**Table of maximum atomic spin moment and defect formation energy for point defects in crystals that contain tantalum**

We calculated the maximum atomic spin moment and defect formation energy of 10 point defects in crystals that contain tantalum with PBEsol in GPAW 26.7.0. The results are collected in the table below.

```
crystal    crystal structure                                                               defect  max. spin moment of an atom (μB)  defect formation energy (eV)
LuScTa2O8                 P2                           Ta vacancy (site 1 of 2), cell of 23 atoms                              0.15                        15.263
LuTaO4                  P2/c                                         Lu vacancy, cell of 23 atoms                              0.07                        13.510
TaCo2                   R-3m  Ta vacancy, +1% biaxial strain in the (111) plane, cell of 23 atoms                              0.63                         2.273
YTaO4                   P2/c                                          Y vacancy, cell of 23 atoms                              0.09                        13.853
TaCo3             Cu3Au type                                  Co-on-Ta antisite, cell of 32 atoms                              1.93                         1.135
Ba4Ta2O9              P6_3/m                           Ba vacancy (site 2 of 3), cell of 29 atoms                              0.19                         8.371
Ta2V3Mn                 R-3m                                  Mn-on-Ta antisite, cell of 24 atoms                              2.35                         1.606
TaNbCo4                F-43m                                  Co-on-Nb antisite, cell of 24 atoms                              1.15                         0.690
Ta2CoO6             P4_2/mnm                                  Co-on-Ta antisite, cell of 36 atoms                              2.74                         7.108
TaFe2            cubic Laves                                  Ta-on-Fe antisite, cell of 24 atoms                              1.05                         1.837
```

In general, the defect formation energy is lower where the maximum atomic spin moment is larger, although there are exceptions. The Co-on-Ta antisite in Ta2CoO6 and the Co-on-Nb antisite in TaNbCo4 do not follow this tendency. The Co-on-Ta antisite in Ta2CoO6 has the larger maximum atomic spin moment (2.74 μB against 1.15 μB), but its defect formation energy is higher (7.108 eV against 0.690 eV). A further exception is the Ta vacancy in LuScTa2O8 compared with the Lu vacancy in LuTaO4. The maximum atomic spin moment of the Ta vacancy in LuScTa2O8 is larger (0.15 μB versus 0.07 μB), while its defect formation energy is higher (15.263 eV versus 13.510 eV). Averaged over the 4 crystals that contain cobalt, the maximum atomic spin moment is 1.61 μB. Averaged over the rest, it is 0.65 μB. Of all crystals in the table, the Co-on-Ta antisite in Ta2CoO6 has the largest maximum atomic spin moment and the Lu vacancy in LuTaO4 the smallest. The defects are neutral, and their energies are for atoms exchanged with the pure elements.